### Crystals with the rock-salt structure: longitudinal speed of sound and volume per atom

The table holds calculated longitudinal speed of sound and volume per atom for 10 crystals with the rock-salt structure. All runs used SevenNet-l3i5 in SevenNet.

\begin{tabular}{lrr}
\hline
crystal & longitudinal speed of sound (km/s) & volume per atom (Å³) \\
\hline
NbN & 6.763 & 11.036 \\
InS & 3.650 & 22.548 \\
VN & 7.860 & 8.774 \\
TmN & 5.562 & 13.916 \\
HfC & 6.130 & 12.572 \\
InP & 4.403 & 21.262 \\
ZnO & 6.165 & 10.204 \\
ZrSi & 6.096 & 19.890 \\
LuN & 5.454 & 13.438 \\
CdO & 4.844 & 13.707 \\
\hline
\end{tabular}

The largest volume per atom in the table belongs to InS, at 22.548 Å³, and the smallest to VN, at 8.774 Å³. The longitudinal speed of sound and the volume per atom tend to move in opposite directions in this table. ZrSi and LuN do not fit the tendency. With 6.096 km/s against 5.454 km/s, ZrSi has the higher longitudinal speed of sound, while its volume per atom of 19.890 Å³ is larger than the 13.438 Å³ of LuN. Averaged over the 4 crystals that contain nitrogen, the volume per atom is 11.791 Å³, against 16.697 Å³ for the rest. For HfC and ZrSi, a near match in longitudinal speed of sound (6.130 km/s, 6.096 km/s) comes with a clear gap in volume per atom (12.572 Å³, 19.890 Å³).